# Results for crystals that contain silicon: density, formation energy and mean nearest-neighbour distance

Here are 20 crystals that contain silicon with their density, formation energy and mean nearest-neighbour distance, calculated with SevenNet-l3i5 using SevenNet. Unlike the other columns, the mean atomic mass is simply worked out from the formula.

| crystal | density (g/cm³) | formation energy (eV/atom) | mean atomic mass (u) | mean nearest-neighbour distance (Å) |
|---|---|---|---|---|
| Na2Mg2SiSe (Pmm2) | 2.1 | −0.320 | 34 | 2.776 |
| TaSiGe (F222) | 9.9 | −0.325 | 94 | 2.603 |
| La2MnCoSiGe (Pm) | 6.6 | −0.590 | 82 | 2.587 |
| ZrTiSi2 (Pmc2_1) | 4.9 | −0.827 | 49 | 2.556 |
| HfTiSi2 (Pmn2_1) | 7.3 | −0.794 | 71 | 2.532 |
| PdPt3Si2Ge2 (Pm) | 11.5 | −0.587 | 112 | 2.497 |
| Ti4W3MoSi8 (Pm) | 7.6 | −0.462 | 66 | 2.491 |
| NbCoSi (half-Heusler) | 6.6 | −0.497 | 60 | 2.453 |
| Zn2SiGeAs4 (Ama2) | 4.8 | −0.160 | 66 | 2.405 |
| Si2Ge (P3m1) | 3.3 | 0.018 | 43 | 2.396 |
| Ni2PdIrSi4 (Pm) | 8.1 | −0.563 | 66 | 2.347 |
| CoNi2IrSi8 (P2/m) | 6.0 | −0.434 | 49 | 2.332 |
| Ti3Mo3Si2C4 (P3m1) | 6.1 | −0.539 | 45 | 2.206 |
| TiSi3SnC3 (P3m1) | 4.2 | 0.348 | 36 | 2.012 |
| TaSi2C3 (Imm2) | 6.5 | −0.084 | 46 | 1.934 |
| SiC (zinc blende) | 3.2 | −0.269 | 20 | 1.897 |
| Sc2SiGeO7 (Cm) | 3.7 | −2.846 | 28 | 1.763 |
| LiTaSiO5 (C2/c) | 5.0 | −2.754 | 37 | 1.761 |
| CdSiO3 (Pmn2_1) | 3.8 | −1.858 | 38 | 1.719 |
| SiO2 (I-42d) | 2.1 | −2.802 | 20 | 1.625 |

Of all the crystals here, Na2Mg2SiSe has the largest mean nearest-neighbour distance (2.776 Å) and SiO2 the smallest (1.625 Å). On the whole, the mean nearest-neighbour distance rises with the mean atomic mass in this table. Against this, Ni2PdIrSi4 has a higher mean atomic mass than Na2Mg2SiSe (66 u against 34 u), while its mean nearest-neighbour distance is smaller: 2.347 Å against 2.776 Å.